### Data on selenium vacancies in crystals that contain selenium: maximum shift of a host atom, outward shift of the neighbours and gap between filled and empty levels

The table below gives the maximum shift of a host atom, outward shift of the neighbours and gap between filled and empty levels of 18 selenium vacancies in crystals that contain selenium, calculated with PBEsol in the unnamed plane-wave code.

| crystal | crystal structure | defect | max. shift of a host atom (Å) | mean outward shift of neighbours (Å) | gap between filled and empty levels (eV) |
|---|---|---|---|---|---|
| GeSnSeS | R3m | Se vacancy, cell of 27 atoms | 0.44 | -0.009 | 0.000 |
| Cd8Te3Se5 | Cm | Se vacancy (site 3 of 5), cell of 31 atoms | 0.86 | -0.251 | 0.450 |
| Th2SeN2 | I4/mmm | Se vacancy, cell of 24 atoms | 0.05 | -0.012 | 0.379 |
| CdSe | Cmc2_1 | Se vacancy, −0.8% biaxial strain in the (11-20) plane, cell of 31 atoms | 0.74 | -0.338 | 1.286 |
| PtSe2 | – | Se vacancy, sheet, cell of 35 atoms | 0.08 | -0.023 | 0.704 |
| Cd10Se9S | Cm | Se vacancy (site 6 of 9), cell of 39 atoms | 0.80 | -0.275 | 0.934 |
| ZnCd5Hg2Se8 | Cm | Se vacancy (site 2 of 8), cell of 31 atoms | 1.23 | -0.238 | 1.003 |
| Na3SbSe4 | I-43m | Se vacancy, cell of 31 atoms | 0.35 | -0.351 | 0.824 |
| Zn2Cd3Se2S3 | R3m | Se vacancy (next to 3 Cd and 1 Zn), cell of 29 atoms | 0.59 | -0.373 | 1.081 |
| Cd3SeS2 | Cm | Se vacancy (site 2 of 2), cell of 35 atoms | 0.70 | -0.340 | 1.440 |
| MgPb5Se4S2 | P-1 | Se vacancy (next to 6 Pb), cell of 35 atoms | 0.25 | -0.101 | 0.231 |
| Sn3Se5S | – | Se vacancy (site 1 of 5), sheet, cell of 26 atoms | 0.51 | 0.120 | 0.423 |
| LiAlCo4Se8 | F-43m | Se vacancy (next to 1 Al and 3 Co), cell of 27 atoms | 0.30 | -0.053 | 0.069 |
| ZnSe2O5 | Pbcn | Se vacancy, cell of 31 atoms | 1.25 | 0.344 | 0.000 |
| SnPb4Se5 | R-3m | Se vacancy (site 1 of 3), cell of 29 atoms | 0.15 | -0.083 | 0.023 |
| ZrTiSnSe6 | – | Se vacancy (next to 2 Ti and 1 Zr), sheet, cell of 26 atoms | 0.59 | 0.356 | 0.000 |
| CdSn4Se5 | I4/m | Se vacancy (next to 1 Cd and 5 Sn), cell of 29 atoms | 1.64 | -0.282 | 0.144 |
| MgCd5Se6 | P3m1 | Se vacancy (site 3 of 6), cell of 47 atoms | 0.80 | -0.290 | 1.046 |

At 0.356 Å, the outward shift of the neighbours of the Se vacancy in ZrTiSnSe6 is the largest in the table. The outward shift of the neighbours of the Se vacancy in Zn2Cd3Se2S3, at -0.373 Å, is the smallest. Crystals with a larger gap between filled and empty levels tend to have a smaller outward shift of the neighbours.

Compare the Se vacancy in PtSe2 with the Se vacancy in CdSn4Se5: the gap between filled and empty levels is 0.704 eV for the Se vacancy in PtSe2 and 0.144 eV for the Se vacancy in CdSn4Se5, so larger for the Se vacancy in PtSe2, whereas the outward shift of the neighbours of the Se vacancy in PtSe2, -0.023 Å, is larger than that of the Se vacancy in CdSn4Se5, -0.282 Å. The 8 crystals that contain cadmium have a mean outward shift of the neighbours of -0.298 Å, against 0.019 Å for the rest.